This table holds the longitudinal speed of sound, Poisson's ratio, elastic constant C33 and Debye temperature of 12 crystals of two elements. All values were computed in VASP at the PBEsol level.

```
crystal,longitudinal speed of sound (km/s),Poisson's ratio,C33 (GPa),elastic Debye temperature (K)
HgTe (wurtzite),2.76,0.35,72.6,135.5
AgCl (wurtzite),2.99,0.47,39.1,81.2
BaSn2 (P-3m1),3.22,0.28,43.1,182.1
LuAu2 (I4/mmm),3.44,0.33,244.3,217.1
Ta3W (P4/mmm),4.35,0.36,328.7,266.5
InPd5 (P-62m),4.67,0.37,284.2,290.7
CoAg (WC type),4.77,0.34,239.2,323.7
Cu2Si (P-62m),5.30,0.39,215.8,332.0
WS3 (P6/mmm),5.60,0.27,216.7,344.1
TaAl3 (I4/mmm),6.40,0.19,290.6,520.9
WB (I4_1/amd),6.44,0.25,607.8,564.8
Al3Ru2 (I4/mmm),7.01,0.25,296.5,560.9
```

The longitudinal speed of sound is highest for Al3Ru2 (7.01 km/s) and lowest for HgTe (2.76 km/s). On the whole, the Debye temperature rises with the longitudinal speed of sound: where the longitudinal speed of sound is higher, the Debye temperature tends to be higher too. Compare AgCl and HgTe: the longitudinal speed of sound is 2.99 km/s for AgCl and 2.76 km/s for HgTe, while the Debye temperature is 81.2 K and 135.5 K. So here the higher longitudinal speed of sound goes with the lower Debye temperature.